## Mean nearest-neighbour distance and effective hole mass of crystals that contain rubidium

We ran WC in SIESTA on 9 crystals that contain rubidium. What came out is the mean nearest-neighbour distance and effective hole mass you see in the table. Don't count the mean atomic mass as a result. It comes from the formula alone.

\begin{tabular}{lrrrr}
\hline
crystal & structure & mean nearest-neighbour distance (Å) & mean atomic mass (u) & hole mass (mₑ) \\
\hline
Rb2CaH4 & I4/mmm & 2.4232 & 30.7 & 1.357 \\
RbClO3 & R3m & 1.8320 & 33.8 & 2.748 \\
Rb2KFeF6 & Fm-3m & 2.2390 & 38.0 & 3.405 \\
Rb2KBiF6 & Fm-3m & 2.5064 & 53.3 & 1.832 \\
Rb2LiLuCl6 & R-3m & 2.7397 & 56.6 & 1.652 \\
RbInS2 & I4/mcm & 2.7400 & 66.1 & 0.726 \\
RbLiCu2Te2 & P-3m1 & 2.8206 & 79.1 & 0.245 \\
RbBiO2 & R-3m & 2.5584 & 81.6 & 1.621 \\
RbLaSe2 & R-3m & 3.1256 & 95.6 & 0.587 \\
\hline
\end{tabular}

For the effective hole mass, the two ends are Rb2KFeF6 at 3.405 mₑ and RbLiCu2Te2 at 0.245 mₑ. The effective hole mass and the mean nearest-neighbour distance mostly pull in opposite directions. The crystals with the larger effective hole mass tend to have the smaller mean nearest-neighbour distance. Here's an exception. The effective hole mass of Rb2LiLuCl6, 1.652 mₑ, is larger than the 1.357 mₑ of Rb2CaH4. Even so, the mean nearest-neighbour distance of Rb2LiLuCl6 is larger: 2.7397 Å, where Rb2CaH4 has 2.4232 Å.